## Lattice parameter a, band gap and lattice parameter b in a set of crystals of space group Ibam that contain sulfur

Listed here are 10 crystals of space group Ibam that contain sulfur with their lattice parameter a, band gap and lattice parameter b, calculated at the PBEsol level using VASP. The column of mean atomic masses is derived from the formulas alone.

```
crystal,a (Å),band gap (eV),b (Å),mean atomic mass (u)
Na2ZnS2,6.35,2.401,11.1151,35.10
Na3AgS2,6.36,2.218,12.4402,40.16
Li2Tl2SnS4,5.72,1.709,10.9936,74.40
NaAg3S2,6.23,1.516,12.2658,68.45
Cs2MnS2,7.22,0.995,13.7294,76.98
Tl2Ag2SnS4,5.61,0.975,11.5188,96.83
Tl2Au2SnS4,6.12,0.836,11.3755,116.63
Tl2Cu2SnS4,5.21,0.000,11.3128,86.98
Cs2CrS2,7.10,0.000,13.8363,76.39
Cs2CoS2,7.25,0.000,13.6586,77.77
```

A larger lattice parameter a usually goes together with a larger lattice parameter b in this table. The tendency does not hold for Na2ZnS2 and Tl2Ag2SnS4. The lattice parameter a is 6.35 Å for Na2ZnS2 and 5.61 Å for Tl2Ag2SnS4, so it is larger for Na2ZnS2, whereas the lattice parameter b of Na2ZnS2 (11.1151 Å) is smaller than that of Tl2Ag2SnS4 (11.5188 Å). Such calculations cannot establish that all of these crystals can be made. Some of them have only been described on paper.